### Calculated change in volume per atom and distance to the site's neighbours for point defects in crystals that contain chromium

For each of 11 point defects in crystals that contain chromium, the table gives the change in volume per atom and distance to the site's neighbours as calculated with SevenNet-0 in SevenNet.

\begin{tabular}{lrrrr}
\hline
crystal & crystal structure & defect & change in volume (\%) & mean distance to neighbours (Å) \\
\hline
CrF2 & P2\_1/c & 6.25\% O, −1.2\% biaxial strain in the (100) plane & -4.630 & 1.9659 \\
ZrCr3Al2C2 & P3m1 & V-doped, cell of 32 atoms & 0.153 & 1.9986 \\
LiCrO2 & C2/m & N-doped, cell of 32 atoms & 0.557 & 2.1285 \\
CrW2MoC4 & Pmm2 & 12.5\% Re & -0.427 & 2.1457 \\
Sr3CrN3 & P6\_3/m & In-doped, cell of 28 atoms & 3.142 & 2.1622 \\
CrFeN2 & P3m1 & 25\% S & 11.857 & 2.2522 \\
NaCrS2 & R-3m & 12.5\% P & -0.325 & 2.3933 \\
ZnCr2S4 & spinel & Mg-doped, cell of 28 atoms & 1.266 & 2.4220 \\
Hf4CrN5 & I4/m & P-doped, cell of 30 atoms & 4.500 & 2.4316 \\
Cr4Mo4CN7 & P3m1 & 25\% In & 9.439 & 2.6756 \\
CrAgSe2 & R3m & Rb-doped, cell of 28 atoms & 3.836 & 3.1067 \\
\hline
\end{tabular}

The largest change in volume per atom in the table belongs to CrFeN2 with 25% S (11.857 %), the smallest to CrF2 with 6.25% O (-4.630 %). The change in volume per atom and the distance to the site's neighbours tend to move together in this set: crystals with a larger change in volume per atom usually have a larger distance to the site's neighbours. CrFeN2 with 25% S does not follow this: its change in volume per atom is larger than that of Rb-doped CrAgSe2 (11.857 % against 3.836 %), yet its distance to the site's neighbours is smaller (2.2522 Å against 3.1067 Å). The 4 crystals that contain nitrogen have a mean change in volume per atom of 7.234 %, the others a mean of 0.061 %.